Table of minimum direct gap and ionisation energy for films with (11-20) faces

Using GPAW 26.7.0 and WC, we calculated the minimum direct gap and ionisation energy for 8 films with (11-20) faces, and the table shows the results. The atomic positions and cell shapes come from an earlier relaxation with PBEsol.

```json
[
  {"crystal": "Li3AgPCl(11-20)", "crystal structure": "R3m", "film": "7.1 Å", "minimum direct gap (eV)": 1.85, "ionisation energy (eV)": 4.409},
  {"crystal": "BaCaS2(11-20)", "crystal structure": "R-3m", "film": "4.2 Å", "minimum direct gap (eV)": 2.86, "ionisation energy (eV)": 4.493},
  {"crystal": "LiCuBrCl(11-20)", "crystal structure": "P3m1", "film": "9.7 Å", "minimum direct gap (eV)": 1.90, "ionisation energy (eV)": 4.560},
  {"crystal": "SiC2(11-20)", "crystal structure": "P-3m1", "film": "4.4 Å", "minimum direct gap (eV)": 0.17, "ionisation energy (eV)": 4.623},
  {"crystal": "Pb2SeS(11-20)", "crystal structure": "R-3m", "film": "8.5 Å", "minimum direct gap (eV)": 1.18, "ionisation energy (eV)": 4.670},
  {"crystal": "LiGaO2(11-20)", "crystal structure": "R-3m", "film": "4.4 Å", "minimum direct gap (eV)": 2.10, "ionisation energy (eV)": 5.469},
  {"crystal": "Zn2TeS(11-20)", "crystal structure": "R3m", "film": "6.1 Å", "minimum direct gap (eV)": 1.97, "ionisation energy (eV)": 5.524},
  {"crystal": "AlP(11-20)", "crystal structure": "wurtzite", "film": "9.7 Å", "minimum direct gap (eV)": 1.84, "ionisation energy (eV)": 5.803}
]
```

Of all the crystals here, BaCaS2(11-20) has the largest minimum direct gap (2.86 eV) and SiC2(11-20) the smallest (0.17 eV). In this set, the ionisation energy does not follow the minimum direct gap in any obvious way. A similar minimum direct gap does not guarantee a similar ionisation energy. Li3AgPCl(11-20) and AlP(11-20) are close in minimum direct gap (1.85 eV and 1.84 eV) yet differ clearly in ionisation energy (4.409 eV and 5.803 eV).